The table lists the volume per atom, density and density of states near the Fermi level of 15 crystals of two elements, calculated with SCAN in VASP 6.6.1.

```
crystal,structure,volume per atom (Å³),density (g/cm³),DOS within 0.2 eV of the Fermi level (states/eV per atom)
NiPt,P4/mmm,12.739,16.54,0.87
Ti3Au,Pm-3n,16.087,8.79,0.87
TaRh,P4/nmm,15.797,14.92,0.75
NiW3,Cu3Au type,14.187,17.86,0.71
CoW,CsCl type,13.240,15.22,0.70
ScPt3,Cu3Au type,15.199,17.21,0.60
LaSe,rock salt,28.303,6.39,0.58
FeNi3,Cu3Au type,10.696,9.00,0.57
TiH2,fluorite,7.037,3.92,0.54
Ta3C2,R3m,12.609,14.93,0.39
SiSn,I-4m2,21.457,5.68,0.38
Al3Ru2,P-3m1,15.075,6.24,0.33
AlCu,CsCl type,12.646,5.94,0.28
NbP,WC type,15.878,6.48,0.21
LiAl,Fd-3m,15.784,1.78,0.12
```

- The highest density in the table belongs to NiW3 (17.86 g/cm³), the lowest to LiAl (1.78 g/cm³).
- Where the density of states near the Fermi level is higher, the density is mostly higher too.
- An exception: TiH2, with density of states near the Fermi level 0.54 states/eV per atom, has a density of 3.92 g/cm³, while NbP, with density of states near the Fermi level 0.21 states/eV per atom, has 6.48 g/cm³. So TiH2 has the higher density of states near the Fermi level, but its density is lower.
- One more exception: for Ti3Au the density of states near the Fermi level is higher than for ScPt3, 0.87 states/eV per atom compared with 0.60 states/eV per atom, but the density is lower, 8.79 g/cm³ compared with 17.21 g/cm³.
- The 3 crystals that contain aluminium have a mean density of 4.65 g/cm³, the others one of 11.41 g/cm³.